## Crystals that contain oxygen: mean nearest-neighbour distance and density

This section collects mean nearest-neighbour distance and density for 12 crystals that contain oxygen. The values are results of PET-OMat-S+D3(BJ) calculations carried out with UPET. Unlike the other columns, the mean atomic mass is taken from the formula and not from the calculations.

```
crystal             mean atomic mass (u)  mean nearest-neighbour distance (Å)  density (g/cm³)
Ba2InBiO6 (Fm-3m)                  69.45                                2.302            7.415
ZrHfO4 (C2/m)                      55.62                                2.102            6.683
WSnO5 (C2)                         54.65                                1.927            7.478
HfZn2GeO6 (R3)                     47.79                                1.962            7.319
LaAsO4 (I4_1/amd)                  46.30                                1.839            5.103
AlInCdO4 (R3m)                     45.46                                2.004            6.063
In2Ge2O7 (C2/m)                    44.26                                1.831            5.541
ScGaIn2O6 (R3)                     44.03                                2.041            6.143
AlAgO2 (R-3m)                      41.71                                1.969            6.266
CuAs2O4 (P4_2/mbc)                 39.63                                1.835            4.375
ZrSi2O6 (C222)                     27.04                                1.662            2.609
Al3GaO6 (R3)                       24.67                                1.875            4.597
```

The density and the mean nearest-neighbour distance tend to rise together: a higher density usually comes with a larger mean nearest-neighbour distance. Not every pair follows the rule. For WSnO5 the density is 7.478 g/cm³ and for ScGaIn2O6 it is 6.143 g/cm³, yet the mean nearest-neighbour distance of WSnO5 (1.927 Å) is smaller than that of ScGaIn2O6 (2.041 Å). The same kind of deviation is seen between HfZn2GeO6 and AlInCdO4. The density of HfZn2GeO6 is higher than that of AlInCdO4 (7.319 g/cm³ and 6.063 g/cm³), and yet the mean nearest-neighbour distance of HfZn2GeO6 is smaller, at 1.962 Å against 2.004 Å. The mean nearest-neighbour distance ranges from 1.662 Å for ZrSi2O6 to 2.302 Å for Ba2InBiO6.